This table collects 6 selenium interstitials together with their maximum shift of a host atom and density of states near the Fermi level. The values come from calculations with PBE+D3(BJ), run in the unnamed plane-wave code.

| crystal | crystal structure | defect | max. shift of a host atom (Å) | DOS within 0.4 eV of the Fermi level (states/eV per atom) |
|---|---|---|---|---|
| ZrSe3 | P2_1/m | Se interstitial, cell of 33 atoms | 0.89 | 0.17 |
| Hf3Sn3Te4Se2S6 | P3 | Se interstitial, cell of 37 atoms | 0.34 | 0.20 |
| Pt5Se8S2 | P-3m1 | Se interstitial, cell of 46 atoms | 0.69 | 0.24 |
| NbWSe4 | P-6m2 | Se interstitial, cell of 55 atoms | 1.21 | 0.30 |
| Cu2TeSe | Pmm2 | Se interstitial, cell of 33 atoms | 0.47 | 0.34 |
| TiSe2 | CdI2 type | Se interstitial, cell of 28 atoms | 0.38 | 0.41 |

In this table, the maximum shift of a host atom and the density of states near the Fermi level are not related in any clear way. The density of states near the Fermi level runs from 0.17 states/eV per atom for the Se interstitial in ZrSe3 up to 0.41 states/eV per atom for the Se interstitial in TiSe2.